# Maximum shift of a host atom, outward shift of the neighbours, defect formation energy and maximum gap near the Fermi level across nitrogen vacancies

Using VASP 6.6.1 with PBE, we computed the maximum shift of a host atom, outward shift of the neighbours, defect formation energy and maximum gap near the Fermi level of 18 nitrogen vacancies. The table summarizes the results.

```
crystal     crystal structure                                                     defect  max. shift of a host atom (Å)  mean outward shift of neighbours (Å)  defect formation energy (eV)  max. gap near the Fermi level (eV)
GaAl3N4                    Cm                  N vacancy (site 6 of 8), cell of 31 atoms                          0.123                                 -0.04                         5.080                               2.456
ScInN2                   R-3m                 N vacancy (next to 6 Sc), cell of 31 atoms                          0.072                                  0.07                         3.923                               0.416
Ga3AlN4                  P3m1                  N vacancy (site 4 of 4), cell of 31 atoms                          0.074                                 -0.05                         3.643                               1.690
AlGa2N3                  P3m1                  N vacancy (site 5 of 6), cell of 35 atoms                          0.089                                 -0.08                         3.576                               2.295
Si3N4                    P31c                  N vacancy (site 2 of 4), cell of 27 atoms                          0.073                                 -0.07                         3.569                               2.373
AlGa4InN6                P3m1                  N vacancy (site 2 of 6), cell of 35 atoms                          0.083                                 -0.04                         3.428                               0.953
Sc3Al4GaN8               R-3m  N vacancy (next to 3 Al, 1 Ga and 2 Sc), cell of 31 atoms                          0.186                                  0.04                         3.373                               0.981
YSc6AlN8                 C2/m         N vacancy (next to 5 Sc and 1 Y), cell of 31 atoms                          0.102                                  0.08                         3.369                               0.548
Hf3N4                   I-43d                                N vacancy, cell of 27 atoms                          0.112                                  0.00                         3.190                               0.685
Y3Sc2AlN6                P3m1                  N vacancy (site 5 of 6), cell of 35 atoms                          0.125                                  0.10                         3.173                               0.618
Al3Ga2InN6               P3m1                  N vacancy (site 4 of 6), cell of 35 atoms                          0.192                                 -0.08                         2.873                               0.970
Sc2GaN3                  Immm                  N vacancy (site 2 of 2), cell of 29 atoms                          0.079                                  0.06                         2.745                               0.300
Si2GeN4                   R3m                  N vacancy (site 1 of 4), cell of 27 atoms                          0.209                                 -0.03                         2.712                               1.040
Sc2AlN3                I4/mmm        N vacancy (next to 4 Al and 2 Sc), cell of 29 atoms                          0.267                                  0.11                         2.557                               0.416
SiGe5N8                    Pm                  N vacancy (site 5 of 8), cell of 27 atoms                          0.143                                 -0.11                         2.305                               0.439
Sc3InN4                  Pmmm                  N vacancy (site 3 of 3), cell of 31 atoms                          0.152                                  0.03                         2.142                               0.453
YSc2InN4                 Pmm2                  N vacancy (site 2 of 4), cell of 31 atoms                          0.118                                  0.00                         2.016                               0.810
Ga5InN6                    Pm                  N vacancy (site 5 of 6), cell of 23 atoms                          0.217                                 -0.07                         1.779                               1.513
```

In this set, the maximum shift of a host atom is largest for the N vacancy in Sc2AlN3 (0.267 Å) and smallest for the N vacancy in ScInN2 (0.072 Å). Across the table, maximum shift of a host atom and defect formation energy mostly move in opposite directions, a larger maximum shift of a host atom usually meaning a lower defect formation energy. The N vacancy in GaAl3N4 runs against this trend: its maximum shift of a host atom is larger than that of the N vacancy in Sc2GaN3 (0.123 Å against 0.079 Å), yet its defect formation energy, at 5.080 eV, is higher than the 2.745 eV of the N vacancy in Sc2GaN3. With almost equal maximum shifts of a host atom, 0.123 Å for the N vacancy in GaAl3N4 and 0.125 Å for the N vacancy in Y3Sc2AlN6, the two still differ clearly in defect formation energy: 5.080 eV against 3.173 eV.